**Mean nearest-neighbour distance and formation energy of crystals that contain aluminium**

Calculations with PBE in Quantum ESPRESSO give the mean nearest-neighbour distance and formation energy for the 7 crystals that contain aluminium in the table below. Unlike the other columns, the mean atomic mass needs no calculation of this kind, since the formula alone fixes it.

| crystal | structure | mean atomic mass (u) | mean nearest-neighbour distance (Å) | formation energy (eV/atom) |
|---|---|---|---|---|
| TaAlO4 | Pc | 45.32 | 1.885 | -2.863 |
| YAl2BiO6 | P-3m1 | 44.78 | 1.963 | -2.564 |
| AlAgMo2O8 | P2 | 37.90 | 1.869 | -1.840 |
| Al2CS | R-3m | 24.51 | 2.222 | -0.391 |
| TaNbAl4 | Imma | 63.63 | 2.709 | -0.289 |
| Al2Co2Ag | I4/mmm | 55.94 | 2.542 | -0.186 |
| Al2NiCu | R3m | 44.05 | 2.497 | -0.113 |

As a rule of thumb, a larger mean nearest-neighbour distance goes with a higher formation energy in this table, with some exceptions. TaNbAl4 and Al2NiCu go against the tendency. Although the mean nearest-neighbour distance of TaNbAl4 is larger (2.709 Å versus 2.497 Å), its formation energy is lower than that of Al2NiCu (-0.289 eV/atom versus -0.113 eV/atom). The mean nearest-neighbour distance ranges from 1.869 Å for AlAgMo2O8 up to 2.709 Å for TaNbAl4.